Here we look at 18 crystals of space group Amm2 that contain tellurium. Their density, formation energy and volume per atom, given in the table, come from calculations with PBEsol carried out in VASP 6.6.1. Note that the column for the mean atomic mass comes from the formula alone and not from the calculations.

```
crystal,density (g/cm³),formation energy (eV/atom),mean atomic mass (u),volume per atom (Å³)
Li2Nb3TeS6,4.43,-1.182,51,19.1
Ca2Zr2Te3Se3,4.85,-1.140,88,30.2
SnTeO5,5.47,-1.078,47,14.2
Mg7ZnTe2Se6,3.67,-1.028,60,27.3
Sc5ZrGaTe2,5.45,-0.767,71,21.7
ScZr5GaTe2,7.21,-0.707,92,21.1
ZnCd3TeSe3,5.66,-0.523,96,28.1
Zn4Te2SeS,5.37,-0.522,78,24.3
MgZnCd2Te4,5.29,-0.482,103,32.4
Zn2Cd2Te2SeS,5.53,-0.479,90,27.1
Cd4Te2SeS,5.61,-0.456,102,30.2
Cd3HgTeSeS2,5.98,-0.416,101,28.0
Zn2Pb6Te5Se3,7.92,-0.330,141,29.5
GaCuTeS,5.40,-0.309,73,22.5
Ge3Sn3TeSe3S2,5.77,-0.276,84,24.1
HgSn2PbTe3Se,7.59,-0.267,138,30.3
Hg4Te2SeS,7.87,-0.141,146,30.8
Cu6BiSbTe8,6.53,-0.019,108,27.5
```

Of all the crystals in the table, Cu6BiSbTe8 has the highest formation energy, -0.019 eV/atom, and Li2Nb3TeS6 the lowest, -1.182 eV/atom. The formation energy and the mean atomic mass tend to rise together: where the formation energy is higher, the mean atomic mass is usually higher too. GaCuTeS and ZnCd3TeSe3 go against this tendency. GaCuTeS has the higher formation energy (-0.309 eV/atom against -0.523 eV/atom), yet its mean atomic mass is lower: 73 u against 96 u. Taking the 3 crystals that contain zirconium as one group, we find a mean formation energy of -0.871 eV/atom, and for all other crystals -0.501 eV/atom.